Calculated volumes per atom for crystals that contain molybdenum

For 9 crystals that contain molybdenum, we compute the volumes per atom with SevenNet-l3i5, using SevenNet 0.13.0, and collect the results in the table below. We obtain the mean atomic mass from the formula, not from the calculations.

| crystal | structure | mean atomic mass (u) | volume per atom (Å³) |
|---|---|---|---|
| TaMo3 | Immm | 117 | 16.37 |
| Nb3AlPtMo3 | R3 | 99 | 16.61 |
| MoGe2 | Pnma | 80 | 16.09 |
| WMoSi2Ge2 | P4mm | 80 | 14.50 |
| Mo3As2P | R32 | 78 | 15.88 |
| Ru2MoB4 | Immm | 49 | 9.43 |
| WMoO6 | P2_1/m | 47 | 14.56 |
| MnMoN2 | P-6m2 | 45 | 9.48 |
| CaMoO4 | I4_1/a | 33 | 13.60 |

The largest volume per atom we find is that of Nb3AlPtMo3, 16.61 Å³, and the smallest volume per atom is that of Ru2MoB4, 9.43 Å³. Most crystals follow one pattern here: the larger the volume per atom, the higher the mean atomic mass. Compared with Ru2MoB4, CaMoO4 goes against the trend. It has a larger volume per atom, 13.60 Å³ instead of 9.43 Å³, and still its mean atomic mass of 33 u is lower than the 49 u of Ru2MoB4. The volume per atom is almost the same for TaMo3 (16.37 Å³) and MoGe2 (16.09 Å³). Their mean atomic masses, 117 u and 80 u, are clearly different.